Worked example: bulk modulus, Debye temperature and shear modulus for crystals of two elements

We consider 11 crystals of two elements. For each of them, bulk modulus, Debye temperature and shear modulus were calculated with r2SCAN+rVV10, using VASP 6.6.1.

```
crystal    structure  bulk modulus (GPa)  elastic Debye temperature (K)  shear modulus (GPa)
InN         wurtzite              142.36                            380                   56
Si7Pb          I-42m               84.94                            450                   56
CeO2        fluorite              196.88                            473                   81
SnC      zinc blende              139.81                            484                   93
Ni3Ge     Cu3Au type              222.08                            490                  101
FeCo       CsCl type              202.16                            546                  115
TaB2          P6/mmm              319.07                            646                  206
HfB2          P6/mmm              264.22                            730                  259
NbB2          P6/mmm              299.14                            857                  204
VB2           P6/mmm              299.67                           1171                  259
BN       zinc blende              394.09                           1939                  404
```

A tendency appears when we sort by the Debye temperature. As the Debye temperature becomes higher, the shear modulus mostly becomes higher. NbB2 and TaB2 run against this tendency. Although NbB2 has the higher Debye temperature (857 K, compared with 646 K for TaB2), its shear modulus of 204 GPa is lower than the 206 GPa of TaB2. The Debye temperature ranges from 380 K for InN to 1939 K for BN. So BN has the highest value, and InN has the lowest.